**Results for point defects in crystals that contain caesium: maximum atomic spin moment and gap between filled and empty levels**

Here we summarize HSE06@PBE calculations in GPAW of the maximum atomic spin moment and gap between filled and empty levels for 9 point defects in crystals that contain caesium. Structure relaxation had been done separately, with PBE.

| crystal | crystal structure | defect | max. spin moment of an atom (μB) | gap between filled and empty levels (eV) |
|---|---|---|---|---|
| Cs2Tl2Cl3F3 | R3m | Si-doped, cell of 30 atoms | 0.3 | 1.15 |
| Cs2ZnBr4 | Pnma | Te-doped, cell of 28 atoms | 0.3 | 1.36 |
| CsRbCl2O6 | R3m | Cl vacancy (site 2 of 2), cell of 29 atoms | 0.3 | 3.26 |
| CsI3 | Pnma | 25% Ba | 0.3 | 1.30 |
| CsLiSO4 | P6_3 | Ba-doped, cell of 28 atoms | 0.1 | 0.76 |
| CsK3Br4 | Im-3m | Te-doped, cell of 32 atoms | 0.3 | 1.18 |
| CsPH2O4 | P2_1/m | Ge-doped, cell of 32 atoms | 0.2 | 1.03 |
| CsTlICl | P4mm | 12.5% Se | 0.2 | 0.85 |
| CsGaS2 | C2/c | Ga vacancy, cell of 31 atoms | 0.2 | 0.61 |

- If you sort the crystals by maximum atomic spin moment, the gap between filled and empty levels mostly increases along with it, though a few crystals break the pattern.
- One exception is the Ga vacancy in CsGaS2, with a maximum atomic spin moment of 0.2 μB and a gap between filled and empty levels of 0.61 eV, compared with Ba-doped CsLiSO4, with a maximum atomic spin moment of 0.1 μB and a gap between filled and empty levels of 0.76 eV. Its maximum atomic spin moment is larger, but its gap between filled and empty levels is smaller.
- If we split the table, the 3 crystals that contain chlorine come to a mean gap between filled and empty levels of 1.75 eV, compared with 1.04 eV for the remaining ones.
- Of all the crystals listed, the Cl vacancy in CsRbCl2O6 has the largest gap between filled and empty levels (3.26 eV) and the Ga vacancy in CsGaS2 the smallest (0.61 eV).